The table lists 6 crystals with the antifluorite structure that contain platinum with their bulk modulus and Debye temperature. All values were calculated with PBE in VASP.

```
crystal,bulk modulus (GPa),elastic Debye temperature (K)
Cd2Pt,81.0,144
Zn2Pt,104.4,144
Ga2Pt,109.7,188
In2Pt,90.3,193
Mg2Pt,69.7,242
Al2Pt,130.1,287
```

There is no clear link between bulk modulus and Debye temperature in this table. The bulk modulus ranges from 69.7 GPa for Mg2Pt to 130.1 GPa for Al2Pt. Look at this series, where one element moves down a group: Al2Pt 130.1 GPa, Ga2Pt 109.7 GPa, In2Pt 90.3 GPa. The bulk modulus falls at every step.